Here you find 9 films that contain magnesium, each with its mean nearest-neighbour distance, band gap and surface energy. These numbers come from PBEsol calculations run in VASP.

\begin{tabular}{lrrrrr}
\hline
crystal & crystal structure & film & mean nearest-neighbour distance (Å) & band gap (eV) & surface energy (J/m²) \\
\hline
LuMg(11-20) & WC type & 8.2 Å & 3.217 & 0.0 & 1.0 \\
MgAgSb(110) & half-Heusler & 11.4 Å & 2.752 & 0.0 & 0.7 \\
SrMgCuSb2(11-20) & P3m1 & 6.7 Å & 2.735 & 0.0 & 0.5 \\
Na2Mg2SbAs(110) & Pmma & 4.5 Å & 2.704 & 1.0 & 0.5 \\
MgRh(110) & CsCl type & 13.1 Å & 2.648 & 0.0 & 1.7 \\
MgZn3Se2S2(11-20) & P3m1 & 7.8 Å & 2.340 & 2.4 & 0.4 \\
Mg3Zn2HgO6(100) & C2 & 9.8 Å & 1.949 & 1.3 & 1.1 \\
MgZnCdO3(11-20) & P3m1 & 4.6 Å & 1.928 & 1.2 & 1.4 \\
ScAlMgO4(11-20) & R3m & 8.1 Å & 1.899 & 3.7 & 1.3 \\
\hline
\end{tabular}

Splitting the table helps here: the 3 crystals that contain oxygen have an average band gap of 2.1 eV, the other crystals one of 0.6 eV. On the whole, a larger band gap tends to come with a smaller mean nearest-neighbour distance. MgZn3Se2S2(11-20) and MgZnCdO3(11-20) go against this tendency. With a band gap of 2.4 eV, MgZn3Se2S2(11-20) is above MgZnCdO3(11-20) (1.2 eV), while the mean nearest-neighbour distance of MgZn3Se2S2(11-20), 2.340 Å, is larger than that of MgZnCdO3(11-20), 1.928 Å.